### Calculated gap between filled and empty levels, maximum shift of a host atom and outward shift of the neighbours for point defects in crystals that contain molybdenum

The table lists the gap between filled and empty levels, maximum shift of a host atom and outward shift of the neighbours of 18 point defects in crystals that contain molybdenum, calculated with GFN1-xTB in tblite 0.8.0.

```
crystal,crystal structure,defect,gap between filled and empty levels (eV),max. shift of a host atom (Å),mean outward shift of neighbours (Å)
WMoSe4,P-6m2,"Mo vacancy, −1.6% biaxial strain in the (0001) plane, cell of 23 atoms",0.000,0.289,-0.172
Mo5Te2Se8,–,"Te vacancy (site 2 of 2), sheet, cell of 29 atoms",0.537,0.354,-0.152
WMoSe2S2,P3m1,"S vacancy (site 1 of 4), cell of 35 atoms",0.501,0.175,-0.123
WMoSeS3,P3m1,"Se vacancy, cell of 23 atoms",0.449,0.178,-0.115
WMoS4,–,"S vacancy (next to 2 Mo and 1 W), sheet, cell of 35 atoms",1.103,0.189,-0.089
W3MoSe8,Pmm2,"Se vacancy (site 1 of 4), cell of 23 atoms",0.198,0.107,-0.080
W2MoSe2S4,P3m1,"Se vacancy (site 1 of 2), cell of 35 atoms",0.279,0.102,-0.075
W2Mo2SeS7,Cm,"S vacancy (site 1 of 7), cell of 23 atoms",0.188,0.102,-0.062
W3MoSe6S2,P3m1,"S-on-Se antisite (site 3 of 6), cell of 36 atoms",0.969,0.037,-0.033
W3MoSe4S4,P3m1,"S-on-Se antisite (site 3 of 4), cell of 36 atoms",1.353,0.032,-0.027
W2Mo2Se7S,Cm,"S-on-Se antisite (site 5 of 7), cell of 24 atoms",1.136,0.021,-0.019
W3MoS8,Imm2,"W vacancy (site 1 of 2), cell of 23 atoms",0.342,0.350,-0.006
W2Mo2Se3S5,Pm,"Se-on-Mo antisite (next to 5 S and 1 Se), cell of 24 atoms",0.252,0.111,-0.006
MoSeS,–,"Se-on-S antisite, sheet, cell of 36 atoms",1.259,0.046,-0.001
Mo3Se2S4,–,"S-on-Se antisite, sheet, cell of 36 atoms",1.272,0.044,0.004
WMo2Se6,–,"Se-on-Mo antisite (site 1 of 2), sheet, cell of 27 atoms",0.303,0.099,0.024
W3MoSe2S6,P3m1,"Mo-on-W antisite (site 1 of 3), cell of 36 atoms",0.787,0.025,0.024
WMoSe3S,P3m1,"Mo-on-W antisite, cell of 24 atoms",0.925,0.029,0.029
```

Values of outward shift of the neighbours range from −0.172 Å for the Mo vacancy in WMoSe4 to 0.029 Å for the Mo-on-W antisite in WMoSe3S. As a tendency, a larger outward shift of the neighbours goes with a smaller maximum shift of a host atom.

For the W vacancy in W3MoS8 and the Se vacancy in W3MoSe8 the order is different: the W vacancy in W3MoS8 has the larger outward shift of the neighbours (−0.006 Å versus −0.080 Å), while its maximum shift of a host atom (0.350 Å) is larger than that of the Se vacancy in W3MoSe8 (0.107 Å). The 14 crystals that contain sulfur have a mean outward shift of the neighbours of −0.036 Å, against −0.095 Å for the others.